# The band gaps of crystals that contain sodium

Here are 11 crystals that contain sodium with their band gaps. None of these numbers were measured. They come from PBEsol calculations run in the unnamed plane-wave code. The mean atomic mass is bookkeeping. It follows from the formula of each crystal.

```
crystal            structure  mean atomic mass (u)  band gap (eV)
NaHF2                   C2/m                    15           6.91
NaCl                    I4mm                    29           4.91
NaH                     Imm2                    12           3.83
NaH              zinc blende                    12           3.42
Na2CN2                  C2/m                    17           3.12
NaCoO2                  R-3m                    28           0.86
NaCuO2                  C2/m                    30           0.49
Na3Sb               P6_3/mmc                    48           0.43
Na4SrCaSi2             P-4m2                    34           0.15
Na3Bi               P6_3/mmc                    69           0.00
NaVS3       cubic perovskite                    34           0.00
```

The band gap and the mean atomic mass tend to move in opposite directions. Where the band gap is larger, the mean atomic mass is usually lower. The tendency does not hold for NaCl and NaH (zinc blende). With 4.91 eV against 3.42 eV, NaCl has the larger band gap, but with 29 u against 12 u, its mean atomic mass is higher. 3 crystals in the table contain hydrogen. Their mean band gap is 4.72 eV. For the rest, it is 1.25 eV.